The table lists 6 crystals of space group I4/mmm. For each, the mean nearest-neighbour distance, net spin moment per atom and formation energy come from PBE+D3(BJ) calculations run in VASP.

| crystal | mean nearest-neighbour distance (Å) | net moment per atom (μB) | formation energy (eV/atom) |
|---|---|---|---|
| Ce2TeO2 | 2.5589 | 0.399 | -2.864 |
| Sr2FeBr2O2 | 2.4625 | 0.510 | -2.165 |
| Sr2CoBr2O2 | 2.4458 | 0.336 | -2.090 |
| Sr3Fe2I2O5 | 2.3428 | 0.654 | -2.073 |
| Sr3Fe2Cl2O5 | 2.2829 | 0.642 | -2.248 |
| TiN | 2.0533 | 0.089 | -1.481 |

Crystals with a higher formation energy mostly have a smaller mean nearest-neighbour distance, though not without exceptions. Not every pair follows the tendency. Sr2CoBr2O2 has a higher formation energy than Sr3Fe2Cl2O5 (-2.090 eV/atom against -2.248 eV/atom), yet its mean nearest-neighbour distance of 2.4458 Å is larger than the 2.2829 Å of Sr3Fe2Cl2O5. Of the crystals in the table, Ce2TeO2 has the largest mean nearest-neighbour distance, 2.5589 Å, and TiN the smallest mean nearest-neighbour distance, 2.0533 Å.